Using the chgnet package with CHGNet 0.3.0, we computed transverse speed of sound and volume per atom for 14 crystals of space group R-3. The values follow.

<table>
<tr><th>crystal</th><th>transverse speed of sound (km/s)</th><th>volume per atom (Å³)</th></tr>
<tr><td>Al2O3</td><td>5.1</td><td>9.208</td></tr>
<tr><td>Li2TaSbO6</td><td>3.5</td><td>10.885</td></tr>
<tr><td>TiNiO3</td><td>3.4</td><td>10.377</td></tr>
<tr><td>Ga2O3</td><td>3.3</td><td>10.602</td></tr>
<tr><td>Mn3SO6</td><td>3.1</td><td>11.049</td></tr>
<tr><td>Mn3SeO6</td><td>2.9</td><td>11.818</td></tr>
<tr><td>Y2ZnNiO6</td><td>2.8</td><td>11.091</td></tr>
<tr><td>Sr3TeO6</td><td>2.7</td><td>15.513</td></tr>
<tr><td>Na2TaOsO6</td><td>2.7</td><td>11.852</td></tr>
<tr><td>Lu2O3</td><td>2.6</td><td>14.445</td></tr>
<tr><td>KSbO3</td><td>2.5</td><td>16.083</td></tr>
<tr><td>Na2VOsO6</td><td>2.4</td><td>10.992</td></tr>
<tr><td>NaSbO3</td><td>2.3</td><td>13.570</td></tr>
<tr><td>Si</td><td>2.2</td><td>18.538</td></tr>
</table>

Of all entries, Al2O3 has the highest transverse speed of sound, at 5.1 km/s, and Si the lowest, at 2.2 km/s. Crystals whose volume per atom is larger tend to have a lower transverse speed of sound. An exception: Sr3TeO6 has the larger volume per atom (15.513 Å³ against 10.992 Å³ for Na2VOsO6) but a higher transverse speed of sound (2.7 km/s against 2.4 km/s). Such calculations do not establish that each crystal can be made, and some of them exist only on paper.